The table lists mean nearest-neighbour distance, basal-plane product of resistivity and mean free path, transverse speed of sound and lattice parameter c for 6 crystals of space group I-4m2 that contain silver. All values are calculated with PBEsol in the unnamed code.

```
crystal    mean nearest-neighbour distance (Å)  basal-plane product of resistivity and mean free path (×10⁻¹⁶ Ω m²)  transverse speed of sound (km/s)  c (Å)
TiAl2Ag                                  2.748                                                                11.90                               3.1   8.45
TiGa2Ag                                  2.720                                                                12.42                               2.4   8.60
SrCuAgGe2                                2.685                                                                16.40                               2.4  10.40
TiCu2Ag                                  2.666                                                                 9.10                               2.3   7.24
CuAg2Sn                                  2.854                                                                11.18                               1.6   7.87
InAgAu2                                  2.886                                                                 9.97                               1.4   8.56
```

Basal-plane product of resistivity and mean free path is largest for SrCuAgGe2 (16.40 ×10⁻¹⁶ Ω m²) and smallest for TiCu2Ag (9.10 ×10⁻¹⁶ Ω m²). Where basal-plane product of resistivity and mean free path is larger, lattice parameter c is mostly larger as well. TiAl2Ag and InAgAu2 go against this. TiAl2Ag has the larger basal-plane product of resistivity and mean free path (11.90 ×10⁻¹⁶ Ω m² against 9.97 ×10⁻¹⁶ Ω m²) but a smaller lattice parameter c (8.45 Å against 8.56 Å).